Films with (100) faces and their mean nearest-neighbour distance, band gap and ionisation energy

For 7 films with (100) faces we compute the mean nearest-neighbour distance, band gap and ionisation energy with PBEsol, using VASP 6.6.1, and collect the results in the table below.

```
crystal         crystal structure                    film  mean nearest-neighbour distance (Å)  band gap (eV)  ionisation energy (eV)
SiO2(100)                    P2_1                   4.4 Å                                1.633          5.487                    8.37
HfO2(100)                       –  10 Å, O at the surface                                1.994          4.113                    7.20
Sr2HfTiO6(100)               I4/m                   5.6 Å                                2.005          3.585                    5.39
GaAlN2(100)                Pmn2_1                   6.3 Å                                1.840          2.303                    5.91
SrZnAsF(100)               P4/nmm                   8.1 Å                                2.421          1.068                    3.65
Al4InSb4P(100)                I-4                   9.6 Å                                2.586          0.658                    4.96
HgTe(100)             zinc blende                   9.2 Å                                2.764          0.614                    4.90
```

SiO2(100) shows the largest band gap in the table (5.487 eV), while HgTe(100) shows the smallest (0.614 eV). Crystals with a larger band gap mostly have a smaller mean nearest-neighbour distance. One exception concerns HfO2(100) and GaAlN2(100): HfO2(100) has the larger band gap, 4.113 eV compared with 2.303 eV, but its mean nearest-neighbour distance, 1.994 Å, is larger than the 1.840 Å of GaAlN2(100). If we separate the 3 crystals that contain oxygen from the rest, their mean band gap is 4.395 eV, against 1.161 eV for the remainder.